# Maximum atomic spin moment, distance to the site's neighbours, maximum gap near the Fermi level and change in volume per atom of point defects in crystals that contain oxygen

We ran PBE calculations in Quantum ESPRESSO for 14 point defects in crystals that contain oxygen. The table shows the resulting maximum atomic spin moment, distance to the site's neighbours, maximum gap near the Fermi level and change in volume per atom.

| crystal | crystal structure | defect | max. spin moment of an atom (μB) | mean distance to neighbours (Å) | max. gap near the Fermi level (eV) | change in volume (%) |
|---|---|---|---|---|---|---|
| NiCO3 | R-3c | 16.7% N | 1.29 | 1.31 | 1.7 | -2.8 |
| Al3InO6 | R3 | Hg-doped, cell of 40 atoms | 0.15 | 2.27 | 2.5 | 4.4 |
| Ba2ScTaO6 | Amm2 | 16.7% P | 0.39 | 2.56 | 0.7 | 19.9 |
| ZrO2 | P4_2/nmc | La-doped, cell of 24 atoms | 0.09 | 2.41 | 4.0 | 4.9 |
| LaY2ScO6 | R3 | Ca-doped, cell of 30 atoms | 0.17 | 2.34 | 4.3 | 0.4 |
| Mg2C2S3O3 | C2 | N-doped, cell of 30 atoms | 0.23 | 1.28 | 2.1 | 1.1 |
| LiCoO2 | R-3m | Cl-doped, cell of 28 atoms | 0.28 | 2.26 | 0.7 | 5.4 |
| SrTi2PbO6 | Pmm2 | 8.33% N | 0.53 | 1.97 | 1.1 | 1.1 |
| Hf3TiO8 | P-43m | Ta-doped, cell of 48 atoms | 0.23 | 1.90 | 3.5 | 0.5 |
| SiO2 | P6_322 | B-doped, cell of 36 atoms | 0.16 | 1.46 | 5.2 | -3.6 |
| HfO2 | P2_1/c | Cu-doped, cell of 24 atoms | 0.37 | 2.17 | 3.7 | -0.8 |
| ScBO3 | R-3c | 8.33% N | 0.40 | 1.44 | 2.3 | 1.2 |
| LiTaO3 | R3c | 25% Hf | 0.22 | 2.08 | 3.9 | 2.4 |
| Ba2SrTi3O9 | Pm | 5.56% N | 0.59 | 2.05 | 0.4 | 1.8 |

NiCO3 with 16.7% N has the largest maximum atomic spin moment here (1.29 μB). La-doped ZrO2 has the smallest (0.09 μB). A larger maximum atomic spin moment mostly goes with a smaller maximum gap near the Fermi level here.

ScBO3 with 8.33% N and Cl-doped LiCoO2 go against this tendency. ScBO3 with 8.33% N has the larger maximum atomic spin moment (0.40 μB against 0.28 μB), but its maximum gap near the Fermi level is larger (2.3 eV against 0.7 eV). The tendency also fails for LiTaO3 with 25% Hf and Hg-doped Al3InO6. LiTaO3 with 25% Hf has a larger maximum atomic spin moment than Hg-doped Al3InO6 (0.22 μB vs. 0.15 μB). Its maximum gap near the Fermi level, however, is larger than that of Hg-doped Al3InO6 (3.9 eV vs. 2.5 eV).